A look at maximum gap near the Fermi level and substitution energy in point defects in crystals that contain aluminium

None of the numbers below were measured. The maximum gap near the Fermi level and substitution energy of these 9 point defects in crystals that contain aluminium were calculated with PBE in Quantum ESPRESSO 7.5.

```
crystal     crystal structure                                                               defect  max. gap near the Fermi level (eV)  substitution energy (eV)
LaYAlGaO6                  R3                                           Cd-doped, cell of 40 atoms                                3.74                       7.6
AlBO3                    R-3c                                           Sn-doped, cell of 40 atoms                                2.81                       5.8
Sc2AlInO6                  R3                                            W-doped, cell of 40 atoms                                2.73                       1.4
GaAlN2                   C222  Ge-doped, −0.5% biaxial strain in the (110) plane, cell of 32 atoms                                2.43                       4.1
Al2Ga2SiO8                 Cm                                           Hg-doped, cell of 26 atoms                                1.45                       8.7
Al5GaAs3P3                 Cm                                           Se-doped, cell of 24 atoms                                1.17                       0.4
Al5As4P                   R3m                                            S-doped, cell of 40 atoms                                1.03                       0.4
Al2GaInP4               P-42m                                           Pb-doped, cell of 32 atoms                                0.85                       1.7
Al3GaSb4                  R3m                                           In-doped, cell of 32 atoms                                0.50                       0.2
```

Here maximum gap near the Fermi level and substitution energy go hand in hand. Where the maximum gap near the Fermi level is larger, the substitution energy is usually higher too. Not every crystal fits. Sn-doped AlBO3 has a maximum gap near the Fermi level of 2.81 eV and Hg-doped Al2Ga2SiO8 one of 1.45 eV, so the maximum gap near the Fermi level of Sn-doped AlBO3 is larger. Yet the substitution energy of Sn-doped AlBO3 is lower: 5.8 eV against 8.7 eV. No crystal in the table exceeds the maximum gap near the Fermi level of Cd-doped LaYAlGaO6, at 3.74 eV, and none falls below that of In-doped Al3GaSb4, at 0.50 eV. Among the 4 crystals that contain oxygen, the mean maximum gap near the Fermi level is 2.68 eV. The remaining crystals average 1.20 eV. The defect energies are for neutral defects, with atoms exchanged with the pure elements.